I used VASP with PBEsol to calculate the minimum direct gap and density for 11 crystals of space group R-3m. The table gives the values I obtained.

| crystal | minimum direct gap (eV) | density (g/cm³) |
|---|---|---|
| K4LiF5 | 6.1 | 2.610 |
| CsAsF6 | 5.4 | 3.751 |
| KLaS2 | 2.8 | 3.567 |
| KICl2 | 2.4 | 3.135 |
| Cs4GeSnCl12 | 2.3 | 3.513 |
| SrZn3O4 | 1.5 | 6.414 |
| Ge5SnN8 | 1.3 | 6.707 |
| ScTlSe2 | 0.9 | 6.763 |
| Li4MgP2 | 0.8 | 1.449 |
| NaP3 | 0.8 | 1.581 |
| LuTeF | 0.7 | 7.893 |

Of all the crystals in the table, LuTeF has the highest density (7.893 g/cm³) and Li4MgP2 the lowest (1.449 g/cm³). The density and the minimum direct gap do not seem to be related in any clear way here.